# Computed density, mean nearest-neighbour distance, bulk modulus and Fermi velocity of crystals of space group P4/mmm that contain tellurium

Here 7 crystals of space group P4/mmm that contain tellurium appear with their density, mean nearest-neighbour distance, bulk modulus and Fermi velocity, each computed with PBEsol using VASP 6.6.1.

\begin{tabular}{lrrrr}
\hline
crystal & density (g/cm³) & mean nearest-neighbour distance (Å) & bulk modulus (GPa) & mean Fermi velocity (×10⁵ m/s) \\
\hline
NaSbTe2 & 5.67 & 3.0515 & 44.26 & 3.51 \\
GaSnTe2 & 6.59 & 3.0335 & 48.72 & 5.93 \\
GaInTe2 & 6.75 & 2.9877 & 51.41 & 7.90 \\
AgInTe2 & 7.58 & 2.9498 & 61.33 & 8.18 \\
HgZnTe2 & 8.62 & 2.9224 & 62.16 & 7.84 \\
Al2TeS & 4.22 & 2.7601 & 67.29 & 8.42 \\
CdHgTeS & 8.22 & 2.8611 & 67.45 & 7.11 \\
\hline
\end{tabular}

The table shows a tendency for the mean nearest-neighbour distance to decrease as the Fermi velocity increases. GaInTe2 and CdHgTeS go against this tendency: GaInTe2 has the higher Fermi velocity (7.90 ×10⁵ m/s against 7.11 ×10⁵ m/s), yet its mean nearest-neighbour distance is larger (2.9877 Å against 2.8611 Å). NaSbTe2 shows the lowest Fermi velocity, 3.51 ×10⁵ m/s, and Al2TeS the highest, 8.42 ×10⁵ m/s.